Results for crystals of space group Pmn2_1 that contain oxygen: volume per atom and effective hole mass

The table below lists the volume per atom and effective hole mass of 11 crystals of space group Pmn2_1 that contain oxygen, as they were calculated with PBE in Quantum ESPRESSO.

\begin{tabular}{lrr}
\hline
crystal & volume per atom (Å³) & hole mass (mₑ) \\
\hline
TiSiO4 & 9.35 & 1.771 \\
SnSiO4 & 10.22 & 1.644 \\
InHO2 & 10.40 & 0.989 \\
GeSnO4 & 11.14 & 1.546 \\
ZrGeO4 & 11.42 & 1.866 \\
Li3BiO4 & 12.37 & 1.100 \\
NbVO5 & 13.56 & 2.361 \\
TaNbO5 & 14.22 & 2.317 \\
WSnO5 & 14.50 & 2.505 \\
Ca2SeSO6 & 14.64 & 2.914 \\
HfTiO4 & 18.95 & 2.143 \\
\hline
\end{tabular}

In most cases, a crystal with a larger volume per atom than another also had a larger effective hole mass. An exception was found in Li3BiO4 and TiSiO4. Although the volume per atom was larger for Li3BiO4 (12.37 Å³) than for TiSiO4 (9.35 Å³), the effective hole mass of Li3BiO4 was smaller: 1.100 mₑ against 1.771 mₑ. A further exception was HfTiO4. Its volume per atom (18.95 Å³) was larger than that of NbVO5 (13.56 Å³), yet its effective hole mass (2.143 mₑ) was smaller than the 2.361 mₑ found for NbVO5.